For this exercise, 7 crystals of space group P31m were calculated with PBEsol in Quantum ESPRESSO 7.5, and the table gives their formation energy and band gap. No calculation is needed for the mean atomic mass, which is determined by the formula alone.

\begin{tabular}{lrrr}
\hline
crystal & formation energy (eV/atom) & band gap (eV) & mean atomic mass (u) \\
\hline
Cs4Au6S5 & -0.644 & 2.2 & 124.9 \\
Rb4Au6S5 & -0.600 & 2.2 & 112.3 \\
K4Au6S5 & -0.582 & 2.0 & 99.9 \\
ZrTaN & -1.244 & 0.0 & 95.4 \\
Al3GaB2Sb6 & 0.161 & 0.0 & 75.2 \\
GeSn5C6 & 0.705 & 1.2 & 61.5 \\
Al3GaB2As6 & -0.134 & 0.5 & 51.8 \\
\hline
\end{tabular}

Crystals with a higher mean atomic mass mostly have a lower formation energy. Check Rb4Au6S5 and ZrTaN for yourself. Rb4Au6S5 has the higher mean atomic mass (112.3 u, against 95.4 u for ZrTaN), yet its formation energy (-0.600 eV/atom) is higher than that of ZrTaN (-1.244 eV/atom). Looking down the formation energy column, the largest value belongs to GeSn5C6 (0.705 eV/atom) and the smallest to ZrTaN (-1.244 eV/atom). Measured band gaps are usually larger than those obtained with PBEsol.